Results for point defects in crystals that contain gold: distance to the site's neighbours and change in volume per atom

The 10 point defects in crystals that contain gold in the following table were each treated with CHGNet 0.3.0 in the chgnet package, and the table shows the calculated distance to the site's neighbours and change in volume per atom.

| crystal | crystal structure | defect | mean distance to neighbours (Å) | change in volume (%) |
|---|---|---|---|---|
| CrAuO2 | R-3m | 14.3% Zn | 1.97 | -0.400 |
| CuAuO | Cmme | Pb-doped, cell of 24 atoms | 2.44 | 5.594 |
| MgAuSb | I-4m2 | Si-doped, −2% biaxial strain in the (001) plane, cell of 24 atoms | 2.59 | -2.019 |
| KNa2AuO2 | Pnnm | 12.5% Cl | 2.78 | 10.824 |
| AuSn | NiAs type | 25% Pd | 2.87 | -3.994 |
| AgAu2Pt3 | C2 | 16.7% Li | 2.87 | -0.828 |
| Au | fcc | 6.25% Ga | 2.90 | -0.822 |
| ZnAu3 | Cmce | 8.33% In | 2.99 | 2.891 |
| CuAuSn8 | C222 | Li-doped, cell of 40 atoms | 3.01 | 1.592 |
| LuAu | CsCl type | 12.5% Zr | 3.03 | -0.930 |

LuAu with 12.5% Zr has the largest distance to the site's neighbours in the table, at 3.03 Å, whereas the smallest distance to the site's neighbours belongs to CrAuO2 with 14.3% Zn, at 1.97 Å. In this table there is no clear relation between the change in volume per atom and the distance to the site's neighbours. The 3 crystals that contain oxygen have a mean distance to the site's neighbours of 2.40 Å, compared with 2.89 Å for the others.